Using UPET with PET-OMAD-S, the longitudinal speed of sound and elastic constant C11 were calculated for 12 crystals that contain tellurium. The table shows the results.

| crystal | longitudinal speed of sound (km/s) | C11 (GPa) |
|---|---|---|
| BeTe (wurtzite) | 4.7 | 117 |
| IrSbTe (P2_13) | 4.5 | 243 |
| NaScTeS (R3m) | 4.4 | 90 |
| MgSnTeSe (R3m) | 3.8 | 79 |
| Bi2TeO2 (I4/mmm) | 3.6 | 151 |
| KCuTe (P6_3/mmc) | 3.5 | 90 |
| Zn2CdTe3 (P3m1) | 3.5 | 74 |
| WTeS (F-43m) | 3.4 | 92 |
| AgInTe2 (I-42d) | 3.2 | 53 |
| TlCuTe2 (I-42d) | 3.0 | 56 |
| CdPb4Te5 (I4/m) | 2.9 | 90 |
| RbInTe2 (I4/mcm) | 2.2 | 21 |

Looking at the longitudinal speed of sound column, the highest value belongs to BeTe (4.7 km/s) and the lowest to RbInTe2 (2.2 km/s). In most cases, a crystal with a higher elastic constant C11 also has a higher longitudinal speed of sound. WTeS goes against this tendency. Its elastic constant C11 is higher than that of MgSnTeSe (92 GPa against 79 GPa), yet its longitudinal speed of sound, 3.4 km/s, is lower than the 3.8 km/s of MgSnTeSe.